Using Quantum ESPRESSO with PBEsol, density of states near the Fermi level, defect formation energy and maximum shift of a host atom were calculated for 10 point defects in crystals that contain tantalum. The table gives the results.

| crystal | crystal structure | defect | DOS within 0.4 eV of the Fermi level (states/eV per atom) | defect formation energy (eV) | max. shift of a host atom (Å) |
|---|---|---|---|---|---|
| Ta | bcc | C interstitial, cell of 33 atoms | 1.10 | −0.926 | 0.40 |
| TaWC2 | Pmm2 | W-on-Ta antisite, cell of 32 atoms | 0.53 | −0.071 | 0.03 |
| TaMoC2 | P-6m2 | H interstitial, cell of 37 atoms | 0.47 | −0.253 | 0.06 |
| TaNbS2F4 | P4/mmm | Nb-on-Ta antisite, cell of 32 atoms | 0.46 | −0.208 | 0.03 |
| TaC | P6_3mc | Ta vacancy (site 1 of 2), cell of 31 atoms | 0.38 | 4.407 | 0.09 |
| TaNbCN | R3m | Nb vacancy, cell of 27 atoms | 0.31 | 2.367 | 0.14 |
| Hf2Ta3C5 | C2/m | C vacancy (next to 3 Hf and 3 Ta), cell of 29 atoms | 0.27 | 0.918 | 0.10 |
| ZrTa4C5 | I4/m | Ta vacancy, cell of 29 atoms | 0.26 | 5.060 | 0.11 |
| TaNb4N5 | P-6m2 | Ta vacancy, cell of 39 atoms | 0.22 | 3.916 | 0.15 |
| TaNbN2 | P-6m2 | H interstitial, cell of 37 atoms | 0.15 | 1.017 | 0.06 |

Within this set, the defect formation energy cannot be read off from the maximum shift of a host atom.

Defect energies are for neutral defects, with atoms exchanged with the pure elements.